### A look at the volume per atom, Poisson's ratio, Debye temperature and maximum zone-centre phonon frequency without LO shift of crystals that contain potassium

I ran SevenNet-0 calculations in SevenNet for 12 crystals that contain potassium, and the table collects the resulting volume per atom, Poisson's ratio, Debye temperature and maximum zone-centre phonon frequency without LO shift.

| crystal | structure | volume per atom (Å³) | Poisson's ratio | elastic Debye temperature (K) | max. phonon at Γ, no LO shift (cm⁻¹) |
|---|---|---|---|---|---|
| K2NbSbO6 | P4/mmm | 13.268 | 0.2236 | 653 | 759.4 |
| KYHf2O6 | P4/mmm | 13.740 | 0.2920 | 475 | 794.3 |
| KLaSn2O6 | P4/mmm | 13.848 | 0.2732 | 479 | 715.6 |
| KHf2BiO6 | Amm2 | 14.444 | 0.2981 | 378 | 730.9 |
| K2SiSnCO7 | P2_1/m | 16.203 | 0.3539 | 292 | 1658.1 |
| KSbO2 | R-3m | 16.969 | 0.2758 | 318 | 385.4 |
| K2CaH4 | I4/mmm | 19.775 | 0.2282 | 369 | 1355.7 |
| KTiSn2O6 | Amm2 | 19.821 | 0.3735 | 248 | 761.5 |
| K2BaGeO4 | I-4 | 20.984 | 0.3779 | 215 | 680.6 |
| K2In2TeSO2 | Pmm2 | 27.529 | 0.4125 | 138 | 365.5 |
| KInPd | half-Heusler | 28.001 | 0.3462 | 159 | 146.8 |
| KSn2 | cubic Laves | 32.659 | 0.3417 | 160 | 94.2 |

If I sort the table by Poisson's ratio, K2In2TeSO2 comes out on top at 0.4125 and K2NbSbO6 at the bottom at 0.2236. I see a general tendency for the Debye temperature to be lower when the Poisson's ratio is higher. It is a tendency, not a law. The rule does not hold for KYHf2O6 compared with K2CaH4. Its Poisson's ratio is higher (0.2920 versus 0.2282), but its Debye temperature is higher (475 K versus 369 K).